The band gap, electron affinity and ionisation energy of 9 films with (001) faces were obtained from r2SCAN calculations run in VASP, and the results are tabulated here.

| crystal | crystal structure | film | band gap (eV) | electron affinity (eV) | ionisation energy (eV) |
|---|---|---|---|---|---|
| In2O3(001) | C2/m | 6.6 Å | 1.4 | 5.45 | 6.874 |
| AgCl(001) | rock salt | 8.2 Å | 1.6 | 4.06 | 5.681 |
| Li2TiF6(001) | P4_2/mnm | 9.1 Å | 5.2 | 3.67 | 8.858 |
| SiGe(001) | C2/c | 7.2 Å, H-capped | 1.2 | 3.48 | 4.677 |
| CsReO4(001) | I4_1/amd | 7.3 Å | 4.7 | 2.96 | 7.621 |
| PbS(001) | rock salt | 11.9 Å | 1.8 | 2.88 | 4.642 |
| YSc2N3(001) | Cmcm | 4.7 Å | 1.1 | 2.14 | 3.202 |
| BaGeO3(001) | P2_12_12_1 | 12.8 Å | 4.1 | 1.33 | 5.421 |
| BaCl2(001) | Pnma | 18.7 Å | 5.7 | 1.20 | 6.910 |

Where the ionisation energy was higher, the band gap was usually larger too. In2O3(001) and PbS(001) went against this. With an ionisation energy of 6.874 eV, In2O3(001) exceeded PbS(001), at 4.642 eV, yet the band gap of In2O3(001) was 1.4 eV and thus smaller than the 1.8 eV of PbS(001). Although In2O3(001) and BaCl2(001) were almost equal in ionisation energy (6.874 eV and 6.910 eV), their band gap was not: 1.4 eV for In2O3(001) and 5.7 eV for BaCl2(001). The calculated band gap was largest for BaCl2(001) (5.7 eV) and smallest for YSc2N3(001) (1.1 eV).